Surface energy and mean nearest-neighbour distance of films with (001) faces

The table lists the surface energy and mean nearest-neighbour distance of 13 films with (001) faces, calculated with LDA in SIESTA.

| crystal | crystal structure | film | surface energy (J/m²) | mean nearest-neighbour distance (Å) |
|---|---|---|---|---|
| TaC(001) | rock salt | 9.0 Å | 2.1 | 2.115 |
| Zn2Ni3Sn2(001) | C2/m | 9.4 Å | 1.8 | 2.406 |
| SrF2(001) | Pnma | 3.7 Å | 0.7 | 2.334 |
| Li2TiF6(001) | P4_2/mnm | 8.9 Å | 0.5 | 1.865 |
| HfSO(001) | P2_13 | 5.6 Å | 1.6 | 2.082 |
| NiSi(001) | Pnma | 11.3 Å | 2.5 | 2.247 |
| IrO2(001) | rutile | 6.4 Å | 3.2 | 1.892 |
| PbS(001) | rock salt | 8.8 Å | 0.4 | 2.858 |
| CuAuSn(001) | I4/mmm | 19.2 Å | 1.0 | 2.670 |
| NbInO4(001) | P2/c | 5.1 Å | 1.5 | 1.904 |
| TiO2(001) | C2/m | 19.0 Å | 0.8 | 1.841 |
| ZrTiO4(001) | I4_1/a | 5.2 Å | 1.4 | 1.869 |
| MgO(001) | rock salt | 6.3 Å | 1.3 | 2.081 |

The largest and smallest values of the mean nearest-neighbour distance are those of PbS(001) (2.858 Å) and TiO2(001) (1.841 Å). The surface energy does not vary in any consistent way with the mean nearest-neighbour distance among these crystals. Although their mean nearest-neighbour distance is almost equal, 1.892 Å for IrO2(001) and 1.869 Å for ZrTiO4(001), the two differ clearly in surface energy: 3.2 J/m² against 1.4 J/m².